# Computed mean nearest-neighbour distance, band gap and density for a set of crystals of space group R3m that contain oxygen

The table below lists the mean nearest-neighbour distance, band gap and density of 14 crystals of space group R3m that contain oxygen, calculated with PBEsol in CP2K.

```
crystal,mean nearest-neighbour distance (Å),band gap (eV),density (g/cm³)
SnPbO3,2.14,0.78,8.63
SrHfCO,2.34,0.74,8.28
ZrNbPb2O6,2.20,0.00,8.24
PbZrO3,2.13,2.83,7.81
NbVCO,2.08,0.00,6.97
Ba3TaNbO8,2.03,4.40,6.04
MgAlGa3CdO8,1.98,2.33,5.42
Sc2CdO4,2.06,2.87,4.74
MgAl3GaCdO8,1.96,2.93,4.71
KNbO3,2.08,2.12,4.58
KIO3,2.11,1.20,4.12
LiCNO,1.44,4.68,1.87
NaCNO,1.52,4.35,1.86
KCNO,1.60,4.40,1.69
```

Down the group, the band gap does not change monotonically: LiCNO 4.68 eV, NaCNO 4.35 eV, KCNO 4.40 eV. In general, a larger mean nearest-neighbour distance is accompanied by a smaller band gap. Not all crystals follow this pattern. The mean nearest-neighbour distance is larger for SnPbO3 (2.14 Å) than for NbVCO (2.08 Å), whereas the band gap of SnPbO3 (0.78 eV) is larger than that of NbVCO (0.00 eV). The 3 crystals that contain nitrogen have a mean band gap of 4.48 eV, compared with 1.84 eV for the remainder. These results do not imply that all of the crystals can be prepared. Calculations of this kind are silent on that question, and some of the structures are hypothetical.